## A table of films that contain germanium with their mean nearest-neighbour distance, density of states near the Fermi level and surface energy

We start from a table of 17 films that contain germanium. The columns give the mean nearest-neighbour distance, density of states near the Fermi level and surface energy, which were obtained from PBE calculations run in CP2K 2026.2.

\begin{tabular}{lrrrrr}
\hline
crystal & crystal structure & film & mean nearest-neighbour distance (Å) & DOS within 0.2 eV of the Fermi level (states/eV per atom) & surface energy (J/m²) \\
\hline
WGe2(001) & I4/mmm & 4.1 Å & 2.69 & 1.20 & 1.4 \\
TiSiGe(001) & C2/c & 6.5 Å & 2.58 & 0.97 & 1.7 \\
TaGe2(0001) & P6\_222 & 9.0 Å & 2.61 & 0.81 & 1.8 \\
WSiGe(001) & Cmcm & 4.6 Å & 2.54 & 0.80 & 1.8 \\
LaPtGe(110) & I4\_1md & 7.6 Å & 2.69 & 0.74 & 1.0 \\
TaSiGe(0001) & P3\_212 & 8.9 Å & 2.60 & 0.70 & 2.0 \\
GeSb2Te4(10-11) & R-3m & 7.5 Å & 2.87 & 0.66 & 0.2 \\
TiGe2(010) & Fddd & 10.8 Å & 2.64 & 0.53 & 1.3 \\
YGe(010) & Cmcm & 10.8 Å & 2.88 & 0.53 & 1.0 \\
PtGe2(010) & Pnnm & 6.2 Å & 2.51 & 0.52 & 1.0 \\
SrNi2Ge2(100) & I4/mmm & 6.3 Å & 2.51 & 0.50 & 1.0 \\
NiRuGe2(100) & P2\_1 & 14.1 Å & 2.44 & 0.48 & 1.4 \\
NiSiGe(110) & half-Heusler & 3.9 Å & 2.35 & 0.46 & 1.0 \\
NiPdGe2(100) & Pmn2\_1 & 5.3 Å & 2.40 & 0.45 & 1.1 \\
Ni2SiGe(010) & Pmc2\_1 & 17.0 Å & 2.31 & 0.44 & 1.9 \\
PtGe(001) & Pnma & 12.2 Å & 2.52 & 0.38 & 1.1 \\
PdPtGe2(010) & Pmn2\_1 & 11.6 Å & 2.53 & 0.35 & 1.3 \\
\hline
\end{tabular}

In most rows, the density of states near the Fermi level is higher when the mean nearest-neighbour distance is larger. This is a tendency rather than a strict rule. A departure from this is found for YGe(010) and TiSiGe(001). Although the mean nearest-neighbour distance of YGe(010) is larger (2.88 Å versus 2.58 Å), its density of states near the Fermi level is lower (0.53 states/eV per atom versus 0.97 states/eV per atom). The largest mean nearest-neighbour distance in the table belongs to YGe(010) (2.88 Å). The smallest belongs to Ni2SiGe(010) (2.31 Å). WSiGe(001) and PtGe(001) have almost equal mean nearest-neighbour distance, 2.54 Å and 2.52 Å. Their density of states near the Fermi level, however, is quite different, 0.80 states/eV per atom for WSiGe(001) and 0.38 states/eV per atom for PtGe(001).